### Crystals of three elements and their calculated band gap and effective hole mass

The table below lists the band gap and effective hole mass of 17 crystals of three elements, all calculated with WC in GPAW. Each structure entered these calculations after a prior relaxation with PBEsol.

| crystal | structure | band gap (eV) | hole mass (mₑ) |
|---|---|---|---|
| K2BrCl | C2/m | 4.613 | 1.60 |
| SiGeO4 | P6_3 | 4.401 | 2.10 |
| K3ZnH5 | I4/mcm | 3.573 | 1.64 |
| YTaO4 | I-4m2 | 2.539 | 2.88 |
| Zr3GeO8 | P2/m | 2.302 | 1.92 |
| Si3GeC4 | P3m1 | 1.901 | 0.60 |
| Zn6TeS5 | P31m | 1.678 | 0.38 |
| Al2GaP3 | P3m1 | 1.434 | 0.28 |
| Ge3SnSe8 | P-4 | 1.319 | 0.37 |
| Be2CdN2 | P-3m1 | 1.278 | 0.66 |
| TiSeS | I2_12_12_1 | 0.918 | 0.76 |
| GaIn2P3 | I-4m2 | 0.780 | 0.14 |
| HfWO5 | Pmc2_1 | 0.639 | 2.52 |
| Cd6SeS5 | P3m1 | 0.631 | 0.32 |
| Li9BiSb2 | Immm | 0.626 | 0.26 |
| Cd4HgS5 | Imm2 | 0.622 | 0.21 |
| Li9Bi2Sb | Immm | 0.523 | 0.24 |

The effective hole mass ranges from 0.14 mₑ for GaIn2P3 up to 2.88 mₑ for YTaO4. There is a general tendency for the band gap to be larger in crystals whose effective hole mass is larger. HfWO5 and Si3GeC4 go against this: HfWO5 has the larger effective hole mass of the two (2.52 mₑ against 0.60 mₑ), yet its band gap is smaller (0.639 eV against 1.901 eV). The 4 crystals that contain oxygen have a mean effective hole mass of 2.35 mₑ, while the remaining ones average 0.57 mₑ.